Computed band gaps of crystals that contain oxygen

For 9 crystals that contain oxygen, we calculated the band gaps with PBE, using FLEUR MaX-R8.1. The results are collected in the table. The structures used here come from an earlier relaxation with r2SCAN, not with the method of the present calculations. The column with the mean atomic mass was not calculated in the simulations but taken from the formula of each crystal.

| crystal | mean atomic mass (u) | band gap (eV) |
|---|---|---|
| ScNbPb2O6 (P4/mmm) | 64.83 | 1.5 |
| ZrHf3O8 (P2/m) | 62.89 | 3.8 |
| Li2O (antifluorite) | 9.96 | 5.1 |
| NbAlO4 (P-4m2) | 30.65 | 2.2 |
| Zr3HfO8 (P4/mmm) | 48.35 | 3.3 |
| BaSrZrHfO6 (P2/m) | 59.07 | 3.4 |
| Hf2SnO6 (P-3m1) | 63.52 | 2.7 |
| Hg2O (Pn-3m) | 139.06 | 0.0 |
| Hf3NbO8 (P2/m) | 63.03 | 0.0 |

As a tendency, a crystal with a larger band gap has a lower mean atomic mass. Not every pair fits. Take ZrHf3O8 (band gap 3.8 eV, mean atomic mass 62.89 u) and NbAlO4 (band gap 2.2 eV, mean atomic mass 30.65 u): ZrHf3O8 has the larger band gap, yet its mean atomic mass is higher. If you split the table into the 3 crystals that contain niobium and the rest, the mean band gap is 1.2 eV for the first group and 3.0 eV for the second.

Measured band gaps are usually larger than those calculated with PBE.